Using UPET at the PET-OMAD-S level, we have calculated the maximum zone-centre phonon frequency without LO shift and Debye temperature of 14 crystals of four elements. The results are collected in the table below. The column for mean atomic mass is taken from the formula and is not a result of the calculations. Calculations of this kind do not establish whether all of these crystals can be synthesised, and some exist only on paper.

| crystal | structure | mean atomic mass (u) | max. phonon at Γ, no LO shift (cm⁻¹) | elastic Debye temperature (K) |
|---|---|---|---|---|
| SnPb3Se2S2 | Pmmm | 120.30 | 188 | 200 |
| MgCd3TeSe3 | P3m1 | 90.76 | 299 | 178 |
| GaAuSiSe4 | I-4 | 87.24 | 404 | 208 |
| GaIn4BAs6 | Cm | 82.45 | 525 | 261 |
| CsKMgSe2 | P-4m2 | 70.85 | 255 | 174 |
| Ta2Nb2VN5 | C2/m | 66.87 | 652 | 502 |
| AlIn2AsP2 | I-4m2 | 65.58 | 393 | 300 |
| In2BAsP2 | Imm2 | 62.89 | 697 | 348 |
| TiTaNbN3 | Amm2 | 60.62 | 571 | 667 |
| Al2In3P4N | R3m | 53.63 | 684 | 348 |
| YSc4InN6 | C2/m | 38.97 | 614 | 689 |
| ZrSiGe4N8 | R3m | 37.28 | 945 | 677 |
| ZnAl2SnN4 | Pm | 36.76 | 721 | 588 |
| B5As2PN2 | R3m | 26.29 | 1090 | 689 |

A higher mean atomic mass is, for the most part, accompanied by a lower maximum zone-centre phonon frequency without LO shift. In2BAsP2 and YSc4InN6 run counter to this tendency. The mean atomic mass of In2BAsP2 (62.89 u) exceeds that of YSc4InN6 (38.97 u), whereas the maximum zone-centre phonon frequency without LO shift of In2BAsP2 (697 cm⁻¹) is higher than that of YSc4InN6 (614 cm⁻¹).